For 9 crystals that contain oxygen we calculated the net spin moment per atom, degree of spin polarisation near the Fermi level, band gap and volume per atom with PBE in GPAW 26.7.0, and the table collects those values.

| crystal | net moment per atom (μB) | degree of spin polarisation (%) | band gap (eV) | volume per atom (Å³) |
|---|---|---|---|---|
| MnFeO2 (I4_1/amd) | 2.144 | 45.49 | 0.000 | 10.476 |
| MnCrO2 (I4_1/amd) | 2.118 | 28.65 | 0.000 | 11.903 |
| MnZnO2 (I4_1/amd) | 1.240 | 66.48 | 0.000 | 10.754 |
| Ba2NbFeO6 (P4/mmm) | 0.429 | 51.41 | 0.000 | 13.767 |
| CoGe2TeO6 (Fm-3m) | 0.300 | 98.65 | 0.000 | 12.132 |
| La2TiCoO6 (Fm-3m) | 0.299 | 83.23 | 0.000 | 12.215 |
| LaCeTeO2 (I4mm) | 0.200 | 99.91 | 0.000 | 21.950 |
| TiTaO4 (I-4m2) | 0.131 | 88.72 | 0.000 | 12.714 |
| TaRuPb2O6 (Fm-3m) | 0.100 | 80.71 | 0.000 | 13.097 |

The volume per atom spans from 10.476 Å³ for MnFeO2 up to 21.950 Å³ for LaCeTeO2. Now compare volume per atom with net spin moment per atom: crystals with a larger volume per atom mostly have a smaller net spin moment per atom.

If you compare Ba2NbFeO6 with La2TiCoO6, it goes against the trend. Ba2NbFeO6 has the larger volume per atom (13.767 Å³ against 12.215 Å³), and still its net spin moment per atom (0.429 μB) is larger than that of La2TiCoO6 (0.299 μB). Compare MnCrO2 and CoGe2TeO6. Their volume per atom is nearly the same, 11.903 Å³ and 12.132 Å³, but their net spin moment per atom differs clearly, 2.118 μB against 0.300 μB.

It helps to remember that PBE tends to give slightly larger volumes than measured, so the densities are slightly low.